### Density of states near the Fermi level, density and volume per atom of crystals of space group P3m1

Given below are density of states near the Fermi level, density and volume per atom of 12 crystals of space group P3m1, as calculated with PBEsol using Quantum ESPRESSO 7.5.

| crystal | DOS within 0.2 eV of the Fermi level (states/eV per atom) | density (g/cm³) | volume per atom (Å³) |
|---|---|---|---|
| SiGe4Pb3 | 0.158 | 6.803 | 28.7 |
| GaCuSe2 | 0.177 | 5.579 | 21.7 |
| AlIn5Cu3 | 0.331 | 7.494 | 19.5 |
| Ga3AsPN | 0.092 | 5.093 | 17.9 |
| GaIn2AsN2 | 0.215 | 6.356 | 17.5 |
| Nb2CoCuSn2 | 0.793 | 9.188 | 16.4 |
| Al5NiCuPt2 | 0.502 | 7.412 | 16.1 |
| Ag2RhIr | 0.898 | 14.034 | 15.1 |
| Al6CoCu2Ag | 0.202 | 5.114 | 14.8 |
| AlCuPt | 0.454 | 11.488 | 13.8 |
| NiIr2Ru | 1.192 | 17.226 | 13.1 |
| HfTaVN3 | 0.559 | 12.373 | 10.1 |

At 28.7 Å³, the volume per atom of SiGe4Pb3 is the largest in the table. The smallest is that of HfTaVN3, at 10.1 Å³. A tendency is seen: as the density of states near the Fermi level rises, the volume per atom mostly falls.

Compare Nb2CoCuSn2 (density of states near the Fermi level 0.793 states/eV per atom, volume per atom 16.4 Å³) with Al6CoCu2Ag (density of states near the Fermi level 0.202 states/eV per atom, volume per atom 14.8 Å³). Nb2CoCuSn2 has the higher density of states near the Fermi level, yet the larger volume per atom. Another exception is given by GaCuSe2 and Ga3AsPN. The density of states near the Fermi level of GaCuSe2 is higher, at 0.177 states/eV per atom against 0.092 states/eV per atom, but its volume per atom of 21.7 Å³ is larger than that of Ga3AsPN, which is 17.9 Å³.